The table below gives the minimum direct gap and formation energy for 14 crystals of space group I4/m. All numbers come from PBE calculations run in VASP 6.6.1.

```
crystal    minimum direct gap (eV)  formation energy (eV/atom)
YIn4N5                        0.63                       -0.11
SnPbO3                        1.73                       -1.36
MgMoPb2O6                     2.00                       -1.83
Sr2GaSbO6                     1.28                       -2.21
Sr2VBiO6                      0.87                       -2.29
Mg2HfSnO6                     2.14                       -2.32
ZrHfCd2O6                     1.19                       -2.40
Ca2NbBiO6                     2.10                       -2.40
ZrHfPb2O6                     2.34                       -2.53
Sr2MgMoO6                     2.21                       -2.67
Ca2LaTaO6                     3.60                       -3.01
Ca2ScTaO6                     3.63                       -3.18
Ca2ZrHfO6                     3.94                       -3.31
Sr2ZrHfO6                     3.89                       -3.36
```

The columns for minimum direct gap and formation energy show a trend. The formation energy mostly decreases as the minimum direct gap increases. The trend does not hold for SnPbO3 and Sr2VBiO6. SnPbO3 has a minimum direct gap of 1.73 eV, while Sr2VBiO6 has 0.87 eV. However, SnPbO3 has a formation energy of -1.36 eV/atom, which is higher than the -2.29 eV/atom of Sr2VBiO6.

The table spans values of the formation energy from -3.36 eV/atom to -0.11 eV/atom. The top value is found for YIn4N5. The bottom value is found for Sr2ZrHfO6. A mean formation energy of -2.98 eV/atom is found for the 4 crystals that contain calcium. The remaining crystals give a mean of -2.11 eV/atom.

Not every crystal here has been made. Some exist only on paper. The calculations do not tell us which ones can be made.